**Calculated band gap and mean nearest-neighbour distance of crystals that contain oxygen**

This entry gives the calculated band gap and mean nearest-neighbour distance for 8 crystals that contain oxygen, obtained with r2SCAN in VASP 6.6.1. The calculations do not produce the mean atomic mass. The formula alone determines it.

| crystal | structure | band gap (eV) | mean atomic mass (u) | mean nearest-neighbour distance (Å) |
|---|---|---|---|---|
| HfTiSi2O8 | P3 | 4.7 | 34.21 | 1.6592 |
| NiO | CsCl type | 0.0 | 37.35 | 2.2418 |
| Ca2TaO4 | Cmce | 0.0 | 46.44 | 2.0907 |
| LuAlO3 | P3m1 | 3.8 | 49.99 | 1.9185 |
| Ba4Ti3O10 | Cmce | 2.3 | 50.17 | 2.1446 |
| NbBiO4 | I-4m2 | 1.1 | 60.98 | 2.0527 |
| BaSrTaSnO6 | P4mm | 0.0 | 62.06 | 2.1946 |
| TaPb2BiO6 | Pmna | 0.3 | 90.03 | 2.1519 |

With mean nearest-neighbour distances of 2.1446 Å and 2.1519 Å, Ba4Ti3O10 and TaPb2BiO6 are close in mean nearest-neighbour distance. Their band gaps, 2.3 eV and 0.3 eV, are not. A larger mean nearest-neighbour distance generally goes along with a smaller band gap in this table, although the trend is not strict. Against the trend, the band gap of TaPb2BiO6 is larger than that of Ca2TaO4, 0.3 eV against 0.0 eV, although its mean nearest-neighbour distance is larger, 2.1519 Å against 2.0907 Å. Among the crystals that contain tantalum, 3 in number, the band gap averages 0.1 eV. Among the rest it averages 2.4 eV.